# Computed mean nearest-neighbour distance, effective hole mass and minimum direct gap for crystals that contain scandium

For 8 crystals that contain scandium, the mean nearest-neighbour distance, effective hole mass and minimum direct gap were calculated with LDA using CP2K, and the results are given in the table. No calculation is required for the mean atomic mass, which is determined by the formula.

| crystal | structure | mean nearest-neighbour distance (Å) | hole mass (mₑ) | minimum direct gap (eV) | mean atomic mass (u) |
|---|---|---|---|---|---|
| Y6ScInN8 | C2/m | 2.346 | 0.541 | 0.6 | 50 |
| Sc2AlGaSe6 | R3 | 2.552 | 0.309 | 1.2 | 66 |
| YSc2InN4 | R-3m | 2.264 | 0.398 | 1.5 | 44 |
| ScInN2 | P3m1 | 2.095 | 0.562 | 1.6 | 47 |
| Sc2Al2GaN5 | R3m | 1.930 | 0.739 | 3.0 | 28 |
| ScIn2BN4 | P3m1 | 1.909 | 0.709 | 0.8 | 43 |
| Sc2Al2GaSb5 | Imm2 | 2.667 | 0.350 | 0.7 | 82 |
| Sc3InSe3S3 | R3m | 2.559 | 0.565 | 1.5 | 58 |

The mean nearest-neighbour distance is largest for Sc2Al2GaSb5 (2.667 Å) and smallest for ScIn2BN4 (1.909 Å). In most cases, the mean nearest-neighbour distance is larger where the mean atomic mass is higher. Counter to the trend, Sc2AlGaSe6 shows a mean nearest-neighbour distance of 2.552 Å, which is smaller than the 2.559 Å found for Sc3InSe3S3, even though Sc2AlGaSe6 has the higher mean atomic mass (66 u against 58 u).